Calculated elastic constant C13 and mean nearest-neighbour distance of crystals that contain rhodium

Each row gives the calculated elastic constant C13 and mean nearest-neighbour distance of one of 18 crystals that contain rhodium (PET-OMat-S, UPET 0.3.1).

```
crystal       structure  C13 (GPa)  mean nearest-neighbour distance (Å)
NiRhRu             I4mm        184                               2.5967
TaRh             P4/nmm        165                               2.6344
NiPt2Rh            P3m1        159                               2.6214
Al2RhMo          P4/mmm        141                               2.6627
Al4Ni3Rh         P4/mmm        140                               2.5093
Zr2Rh3Mo           R-3m        139                               2.6986
NiRh2Ge3          P-3m1        138                               2.5772
Al5CoRh4           P4/m        137                               2.5463
AlRh          NiAs type        136                               2.5848
LaRh5            P6/mmm        115                               2.7206
Ti2AlRh          P4/mmm        112                               2.7243
Mg2Ni4RhRuC2     I4/mmm        101                               2.0960
Al5RhMo2         P4/mmm        100                               2.7039
TiAl2Rh            R-3m         94                               2.6399
Co2RhRu2            R3m         88                               2.5718
AuRhSn2           P-3m1         58                               2.7356
LaRhSn3            I4mm         55                               2.7640
Al3Rh          P6_3/mmc         51                               2.5225
```

In this table, mean nearest-neighbour distance and elastic constant C13 show no clear relation. At the extremes of mean nearest-neighbour distance stand LaRhSn3 with 2.7640 Å and Mg2Ni4RhRuC2 with 2.0960 Å.